### Computed ionisation energy and electron affinity of single layers

For 9 single layers, the ionisation energy and electron affinity were calculated with PBE+SOC using VASP 6.6.1, and the results are collected in the table. All structures used here had first been relaxed with PBE.

| crystal | ionisation energy (eV) | electron affinity (eV) |
|---|---|---|
| GeS | 5.1 | 3.366 |
| WMoSe4 | 5.0 | 3.754 |
| GeTe | 4.2 | 3.379 |
| GeSe2 | 4.9 | 4.364 |
| GeS2 | 5.7 | 4.303 |
| GeSe | 4.5 | 3.390 |
| ZrHfS4 | 6.4 | 5.242 |
| GeO2 | 8.4 | 5.447 |
| WMoTe4 | 4.6 | 3.733 |

- The highest ionisation energy in the table was found for GeO2 (8.4 eV), the lowest ionisation energy for GeTe (4.2 eV).
- Crystals with a larger electron affinity mostly had a higher ionisation energy as well.
- The tendency did not hold for WMoTe4 and GeS. Although the electron affinity of WMoTe4 was larger (3.733 eV, compared with 3.366 eV), its ionisation energy came out lower (4.6 eV, compared with 5.1 eV).